**Results for crystals of four elements: density of states near the Fermi level, volume per atom and density**

We report the calculated density of states near the Fermi level, volume per atom and density of 12 crystals of four elements. All values come from PBE+D3(BJ) runs in CP2K.

```
crystal              DOS within 0.2 eV of the Fermi level (states/eV per atom)  volume per atom (Å³)  density (g/cm³)
Ca2CuCl2O2 (I4/mmm)                                                       0.13                 15.95            3.669
Li4SiSnAs4 (Amm2)                                                         0.26                 19.98            3.941
LiAlPbAs2 (Pmmm)                                                          0.47                 25.21            5.150
SnGeSiC (P3m1)                                                            0.05                 18.61            5.162
Sr2CuBr2O2 (I4/mmm)                                                       0.13                 19.47            5.246
GeSnSeC (R3m)                                                             0.41                 22.31            5.254
CuSnPF (P4/mmm)                                                           0.15                 17.36            5.553
AlCuPbAs2 (Pmmm)                                                          0.37                 25.72            5.779
AlAgPbAs2 (Pmmm)                                                          0.41                 27.06            6.036
AlAuPbAs2 (Pmmm)                                                          0.36                 27.46            7.027
CuPbPF (P4/mmm)                                                           0.20                 18.90            7.043
AlCu5AgSn (R3m)                                                           0.25                 14.06            8.437
```

With 0.47 states/eV per atom, LiAlPbAs2 shows the highest density of states near the Fermi level. SnGeSiC shows the lowest, with 0.05 states/eV per atom. A larger volume per atom mostly goes with a higher density of states near the Fermi level. Compared with AlCu5AgSn, Sr2CuBr2O2 has a larger volume per atom, 19.47 Å³ against 14.06 Å³, and nevertheless a lower density of states near the Fermi level, 0.13 states/eV per atom against 0.25 states/eV per atom. Going down the group for the varied element, the density of states near the Fermi level changes direction along the way (AlCuPbAs2 0.37 states/eV per atom, AlAgPbAs2 0.41 states/eV per atom, AlAuPbAs2 0.36 states/eV per atom).

Whether each of these crystals can actually be made is not addressed by such calculations. Some are known only as hypothetical structures.